Crystals of four elements compared by longitudinal speed of sound, volume per atom, Poisson's ratio and Young's modulus

Each of the 13 crystals of four elements in the table has its longitudinal speed of sound, volume per atom, Poisson's ratio and Young's modulus listed, as calculated with PET-OMat-S in UPET 0.3.1.

```
crystal,structure,longitudinal speed of sound (km/s),volume per atom (Å³),Poisson's ratio,Young's modulus (GPa)
YSc8AlN10,Cmmm,9.34,11.6,0.1964,347
LaLuB4C4,P4/m,7.07,10.7,0.2355,269
HfTaW2Si4,Pm,5.32,15.3,0.2911,246
ZrTi2Mo2N5,C2/m,7.32,10.4,0.3449,245
MnFeNi5Pt,Pmm2,5.30,11.9,0.2701,236
Ti3MoCN,Imm2,6.81,12.9,0.3227,183
ZnAlPdPt5,I2_12_12_1,4.11,15.0,0.3578,165
Ga3Fe3Co4Ni2,P-3m1,5.25,11.8,0.3820,125
Al2Ga3As4P,Cm,5.29,23.1,0.2425,101
Cu3AsSe3S,R3m,4.13,21.2,0.3753,49
K2NaAlP2,Ibam,4.79,25.8,0.2220,41
Al3Ga2InTe6,Cm,2.68,26.8,0.1726,38
Cs4Cd3PbBr12,Im-3m,2.77,37.3,0.3160,25
```

The longitudinal speed of sound and the Young's modulus tend to rise together: a higher longitudinal speed of sound usually comes with a higher Young's modulus. The tendency does not hold for Al2Ga3As4P and ZnAlPdPt5. The longitudinal speed of sound of Al2Ga3As4P is higher, at 5.29 km/s against 4.11 km/s, but its Young's modulus is lower: 101 GPa against 165 GPa.

Of all entries, YSc8AlN10 has the highest Young's modulus (347 GPa) and Cs4Cd3PbBr12 the lowest Young's modulus (25 GPa). The 3 crystals that contain nitrogen have a mean Young's modulus of 258 GPa. The others average 130 GPa. MnFeNi5Pt and Al2Ga3As4P have nearly the same longitudinal speed of sound (5.30 km/s and 5.29 km/s) but clearly different Young's moduli: 236 GPa and 101 GPa.